Computed density of states near the Fermi level and net spin moment per atom of selected crystals that contain lanthanum

For 11 crystals that contain lanthanum, the table reports the density of states near the Fermi level and net spin moment per atom, computed at the LDA level in CP2K 2026.2. All calculations start from structures previously relaxed with PBEsol. Mean atomic masses are included for reference. They follow from the formula of each crystal.

```
crystal           structure  DOS within 0.2 eV of the Fermi level (states/eV per atom)  net moment per atom (μB)  mean atomic mass (u)
La2FeP2Se             P-6m2                                                       0.63                       0.7                    79
LaVO3      cubic perovskite                                                       0.53                       0.1                    48
LaFeO3     cubic perovskite                                                       0.43                       0.6                    49
LaMn2Si2             I4/mmm                                                       0.62                       0.7                    61
LaCo2P2              I4/mmm                                                       0.74                       0.2                    64
LaMnPO               P4/nmm                                                       0.56                       0.3                    60
La2MnAlO6              C2/m                                                       0.17                       0.4                    46
La2TiMnS6             Fm-3m                                                       0.37                       0.3                    57
LaCoO3                 Imma                                                       0.64                       0.0                    49
La2VMnS6              Fm-3m                                                       0.60                       0.5                    58
La2NiSiO6            P4/mmm                                                       0.16                       0.1                    46
```

Across the table, the mean atomic mass mostly rises with the density of states near the Fermi level, though not in every case. LaCoO3 and LaMnPO run against the tendency: with a density of states near the Fermi level of 0.64 states/eV per atom against 0.56 states/eV per atom, LaCoO3 has the higher density of states near the Fermi level, whereas its mean atomic mass, 49 u against 60 u, is lower. Another exception is found for LaVO3 and La2TiMnS6. Of the two, LaVO3 has the higher density of states near the Fermi level, at 0.53 states/eV per atom against 0.37 states/eV per atom, while its mean atomic mass (48 u) is lower than that of La2TiMnS6 (57 u). Separating the 3 crystals that contain phosphorus from the others gives mean values of the density of states near the Fermi level of 0.64 states/eV per atom and 0.44 states/eV per atom, respectively. La2FeP2Se and LaMn2Si2 differ little in the density of states near the Fermi level, at 0.63 states/eV per atom and 0.62 states/eV per atom, but their mean atomic mass, 79 u and 61 u, is distinctly different. Values of the density of states near the Fermi level lie between 0.16 states/eV per atom, for La2NiSiO6, and 0.74 states/eV per atom, for LaCo2P2.